Calculations with PBEsol, carried out in VASP, provided the band gap and formation energy of the 14 crystals of space group Pm that contain nitrogen given in the table. The column for the mean atomic mass contains no calculated results, since this quantity is determined by the formula.

```
crystal      mean atomic mass (u)  band gap (eV)  formation energy (eV/atom)
Ta3Nb5N8                     70.0          0.000                     -1.3342
Zr4HfWN6                     67.6          0.000                     -1.6615
HfTiCr2N2                    59.7          0.000                     -0.9452
Al2Ga2As3N                   54.0          0.000                     -0.3306
ZrNb3C2N2                    52.7          0.000                     -0.8175
Rb2Se3N2O3                   48.4          1.319                     -0.5008
ZrHfTi4N6                    45.4          0.000                     -1.9183
ZrZnAl2N4                    33.3          2.424                     -1.1603
Sc2Al3Ga3N8                  30.8          2.825                     -1.1852
Sc4Al3GaN8                   27.7          0.575                     -1.4977
Al2GaN3                      27.6          3.120                     -1.2037
GaAl3N4                      25.8          3.449                     -1.2926
Al5B3N8                      17.5          3.789                     -1.1743
SiC2N4                       15.4          2.383                      0.0718
```

A mean band gap of 0.000 eV is obtained for the 3 crystals that contain hafnium, compared with 1.808 eV for the rest. The band gaps and mean atomic masses in the table are broadly anticorrelated: crystals with a larger band gap mostly show a lower mean atomic mass.

One deviation from the trend is found when Al2GaN3 is compared with SiC2N4: with a larger band gap (3.120 eV against 2.383 eV), Al2GaN3 nevertheless has a mean atomic mass that is higher (27.6 u against 15.4 u). ZrZnAl2N4 and Sc4Al3GaN8 constitute a further exception. The band gap of ZrZnAl2N4 (2.424 eV) is larger than that of Sc4Al3GaN8 (0.575 eV), but its mean atomic mass (33.3 u) is higher than that of Sc4Al3GaN8 (27.7 u).

Band gaps calculated with PBEsol are usually smaller than measured ones.